We calculate the band gap and formation energy of 6 crystals of space group Cm. We use PBE and run the calculations in Quantum ESPRESSO. The table below shows the results. The formula fixes the mean atomic mass. The calculations do not produce it.

```
crystal     mean atomic mass (u)  band gap (eV)  formation energy (eV/atom)
AlGa4InSb6                    96            0.0                       -0.15
Ga2In3As5                     86            0.0                       -0.27
Al4AsP3                       34            1.5                       -0.59
Mg2ZnSi3N6                    24            1.2                       -0.71
Y2Sc3AlN6                     35            0.3                       -1.60
ZrHfN2                        74            0.0                       -1.75
```

The table shows a trend. The mean atomic mass is usually lower in crystals whose band gap is larger. An exception is Al4AsP3 against Mg2ZnSi3N6. Its band gap is larger (1.5 eV against 1.2 eV), yet its mean atomic mass is higher (34 u against 24 u). These results say nothing about whether each crystal can be made. Some of the crystals exist only on paper.